The numbers in this table are calculated, not measured: maximum gap near the Fermi level and substitution energy for 6 aluminium-doped crystals, from PBEsol runs in the unnamed code.

| crystal | crystal structure | defect | max. gap near the Fermi level (eV) | substitution energy (eV) |
|---|---|---|---|---|
| Mg3ZnO4 | Pm-3m | Al-doped, cell of 64 atoms | 2.075 | -1.8 |
| MgZnO2 | R-3m | Al-doped, cell of 32 atoms | 2.144 | -1.6 |
| CdZnS2 | R3m | Al-doped, cell of 32 atoms | 1.075 | 0.6 |
| Mg2Zn2Hg3Te7 | Cm | Al-doped, cell of 28 atoms | 0.429 | 0.7 |
| MgPbTeSe | R3m | Al-doped, cell of 28 atoms | 0.380 | 0.8 |
| Si3N4 | P31c | Al-doped, cell of 28 atoms | 4.653 | 1.8 |

In this table, maximum gap near the Fermi level and substitution energy don't show any clear relation.

The defects are neutral, and their energies are for atoms exchanged with the pure elements.